Young's modulus, Poisson's ratio and elastic constant C33 for a set of crystals that contain sulfur

I ran MACE-MPA-0 calculations in MACE for 9 crystals that contain sulfur, and the table below gives the Young's modulus, Poisson's ratio and elastic constant C33 that came out of them.

| crystal | structure | Young's modulus (GPa) | Poisson's ratio | C33 (GPa) |
|---|---|---|---|---|
| GaInS3 | R32 | 58.41 | 0.3781 | 124 |
| CdPbS2 | P4/mmm | 65.92 | 0.2974 | 104 |
| ZnHg2S3 | P3m1 | 47.61 | 0.3485 | 99 |
| Cd2PbS3 | P-3m1 | 67.34 | 0.3237 | 99 |
| BeCd5Se3S3 | P3m1 | 40.72 | 0.3617 | 94 |
| KInS2 | I4/mcm | 34.68 | 0.2546 | 91 |
| TlCuS2 | P-4m2 | 46.96 | 0.3493 | 71 |
| GaCd2AgS4 | I-42m | 45.23 | 0.3554 | 64 |
| In2CdS4 | I-4 | 43.04 | 0.2690 | 50 |

The Young's modulus and the elastic constant C33 broadly go together here, so that a higher Young's modulus usually comes with a higher elastic constant C33. An example that does not follow the pattern is Cd2PbS3, whose Young's modulus of 67.34 GPa exceeds the 58.41 GPa of GaInS3, while the elastic constant C33 of Cd2PbS3 (99 GPa) is lower than that of GaInS3 (124 GPa). I also found TlCuS2 and BeCd5Se3S3 running the other way. The Young's modulus of TlCuS2 is higher than that of BeCd5Se3S3, 46.96 GPa versus 40.72 GPa, and yet the elastic constant C33 of TlCuS2 is lower, at 71 GPa versus 94 GPa. The elastic constant C33 ranges from 50 GPa for In2CdS4 up to 124 GPa for GaInS3.